For 17 crystals that contain gallium we collect here the minimum direct gap and effective hole mass, obtained from calculations with PBEsol in VASP.

```
crystal        structure  minimum direct gap (eV)  hole mass (mₑ)
Al3Ga2Sb2As3          Cm                     0.92           0.153
Al5Ga3N8              Cm                     3.21           0.648
GaBP2               Ima2                     0.51           0.268
CsGaSe3           P2_1/c                     1.69           1.351
AlGaCu2Te2Se2         C2                     0.41           0.169
AlGa3P4            I-42m                     1.50           0.242
AlGa7P8            P-4m2                     1.43           0.226
GaPSe2S2              C2                     1.81           0.619
GaInCdTe4           P222                     0.59           0.204
Al2Ga3As2P3          R3m                     1.22           0.227
AlGa4As3P2           R3m                     0.87           0.158
Ga2CS                R3m                     1.08           0.279
GaInS3               R3c                     0.52           0.608
ScAl2GaN4           P2/m                     1.77           0.513
Ga2InBiO6             R3                     2.53           1.801
GaInBi2O6          P-6m2                     1.90           1.326
YGa5N6                Cm                     1.78           1.415
```

The effective hole mass is largest for Ga2InBiO6 (1.801 mₑ) and smallest for Al3Ga2Sb2As3 (0.153 mₑ). The effective hole mass and the minimum direct gap broadly go together: where the effective hole mass is larger, the minimum direct gap is usually larger as well. Compare GaInS3 with AlGa7P8. Although GaInS3 has the larger effective hole mass (0.608 mₑ versus 0.226 mₑ), its minimum direct gap of 0.52 eV is smaller than that of AlGa7P8, which is 1.43 eV. Likewise, GaBP2 and Al3Ga2Sb2As3 do not follow the general pattern: the effective hole mass is larger for GaBP2 (0.268 mₑ) than for Al3Ga2Sb2As3 (0.153 mₑ), while the minimum direct gap is smaller for GaBP2 (0.51 eV) than for Al3Ga2Sb2As3 (0.92 eV).